# Density, Poisson's ratio and elastic constant C44 of crystals of space group Pm-3m: calculated values

The density, Poisson's ratio and elastic constant C44 of 14 crystals of space group Pm-3m are given below. These values come from calculations with PBEsol in VASP.

\begin{tabular}{lrrr}
\hline
crystal & density (g/cm³) & Poisson's ratio & C44 (GPa) \\
\hline
Bi & 10.38 & 0.35 & 5 \\
Sb & 7.03 & 0.34 & 9 \\
Y3InP4 & 4.78 & 0.26 & 34 \\
La3PbC & 7.66 & 0.23 & 37 \\
Y3ScP4 & 4.29 & 0.22 & 47 \\
Y3CdN & 6.02 & 0.21 & 61 \\
Sc3SnB & 4.50 & 0.18 & 64 \\
Ca3ZnO4 & 4.08 & 0.24 & 76 \\
KB6 & 2.32 & 0.20 & 79 \\
HfRh3B & 12.22 & 0.30 & 95 \\
Mg3CuO4 & 4.50 & 0.24 & 121 \\
Zr3TiN4 & 6.94 & 0.25 & 130 \\
Ti3InN4 & 6.40 & 0.27 & 140 \\
Nb3VC4 & 7.44 & 0.22 & 181 \\
\hline
\end{tabular}

We look for a trend between the elastic constant C44 and the Poisson's ratio. This table shows none. The elastic constant C44 ranges from 5 GPa for Bi to 181 GPa for Nb3VC4. So Nb3VC4 has the highest value, and Bi has the lowest.